Gathered in the table are 11 crystals of space group Pmmm, together with their lattice parameter b and Fermi velocity as calculated with GPAW 26.7.0 using PBEsol.

```
crystal    b (Å)  mean Fermi velocity (×10⁵ m/s)
ZrTaGe2   3.8408                           5.878
HfVSi2    3.8419                           3.934
ZrTiH2    3.0990                           2.908
Ru3Mo     3.7962                           4.392
TaNbMo2   4.4571                           6.873
ZrHfSiGe  3.9053                           4.212
ZrTaSi2   3.7905                           5.642
NbCoCuAg  4.0027                           3.495
MnFePt2   3.6951                           3.229
TiAlCoRh  4.1452                           2.939
ZrTaC2    3.3137                           6.897
```

No consistent connection between the lattice parameter b and the Fermi velocity emerges from these data. Of the crystals in the table, ZrTaC2 has the highest Fermi velocity, at 6.897 ×10⁵ m/s, while ZrTiH2 has the lowest, at 2.908 ×10⁵ m/s. Those 4 crystals in the table that contain tantalum show a mean Fermi velocity of 6.322 ×10⁵ m/s, the rest one of 3.587 ×10⁵ m/s.